### Crystals of space group P4/mmm: lattice parameter a, density and basal-plane Drude plasma energy

This data set contains 9 crystals of space group P4/mmm. For each, the unnamed code with r2SCAN+rVV10 provides the calculated lattice parameter a, density and basal-plane Drude plasma energy.

| crystal | a (Å) | density (g/cm³) | basal-plane Drude plasma energy (eV) |
|---|---|---|---|
| AlCuPd2 | 3.9660 | 9.4 | 4.31 |
| AlCuPt2 | 3.9539 | 14.7 | 3.84 |
| AlNi2Cu | 3.6536 | 7.8 | 3.48 |
| NbAlRh2 | 2.8798 | 9.4 | 6.30 |
| Al3Ni2Ag | 2.8643 | 6.5 | 7.06 |
| AlRh2W | 2.8147 | 12.5 | 5.43 |
| Al3Co2Ag | 2.8047 | 6.6 | 3.86 |
| Al3Cu2Ag | 2.8037 | 6.2 | 7.39 |
| RhW | 2.7284 | 16.4 | 7.50 |

The data show a tendency for the basal-plane Drude plasma energy to fall as the lattice parameter a rises, so crystals with a larger lattice parameter a mostly show a lower basal-plane Drude plasma energy. Compare NbAlRh2 with Al3Co2Ag: NbAlRh2 has a larger lattice parameter a (2.8798 Å against 2.8047 Å), and still its basal-plane Drude plasma energy is higher (6.30 eV against 3.86 eV). Nearly equal lattice parameters a (2.8147 Å for AlRh2W, 2.8037 Å for Al3Cu2Ag) go with clearly different basal-plane Drude plasma energies (5.43 eV and 7.39 eV). For the 3 crystals that contain rhodium, the basal-plane Drude plasma energy averages 6.41 eV, compared with 4.99 eV for the rest. RhW has the highest basal-plane Drude plasma energy in the table, at 7.50 eV, and AlNi2Cu has the lowest, at 3.48 eV.